Calculated substitution energy, change in volume per atom and distance to the site's neighbours for point defects in crystals that contain zinc

This table gives calculated substitution energy, change in volume per atom and distance to the site's neighbours for 8 point defects in crystals that contain zinc. All values come from rev-vdW-DF2 calculations that we run in VASP.

```
crystal    crystal structure                                                                defect  substitution energy (eV)  change in volume (%)  mean distance to neighbours (Å)
ZnSnTeSe                P3m1                                            Al-doped, cell of 32 atoms                     −0.04                  −0.1                             2.57
ZnPbS2                  R-3m  In-doped, −4.5% biaxial strain in the (0001) plane, cell of 32 atoms                      0.16                   0.7                             2.44
ZnSnS2                  R-3m                                            As-doped, cell of 32 atoms                      1.46                  −3.2                             2.37
ZnCdHgS3                  C2                                            Ga-doped, cell of 24 atoms                      0.70                  −0.4                             2.34
MgZnCl4                P-4m2                                            Li-doped, cell of 24 atoms                      2.86                  −1.4                             2.33
Zn3In2S6                P3m1                                            Cu-doped, cell of 33 atoms                      0.77                  −0.5                             2.31
ZnSnPb2O5               P3m1                                             N-doped, cell of 36 atoms                      3.42                  −1.6                             2.17
ZnPb2O3                 P4mm                                            Ag-doped, cell of 24 atoms                      2.07                  −0.6                             2.14
```

The highest substitution energy we find is that of N-doped ZnSnPb2O5, 3.42 eV, and the lowest substitution energy is that of Al-doped ZnSnTeSe, −0.04 eV. Most crystals follow one pattern here: the larger the change in volume per atom, the lower the substitution energy. Compared with As-doped ZnSnS2, Li-doped MgZnCl4 goes against the trend. It has a larger change in volume per atom, −1.4 % instead of −3.2 %, and still its substitution energy of 2.86 eV is higher than the 1.46 eV of As-doped ZnSnS2.

All defects here are neutral. Their energies refer to atoms exchanged with the pure elements.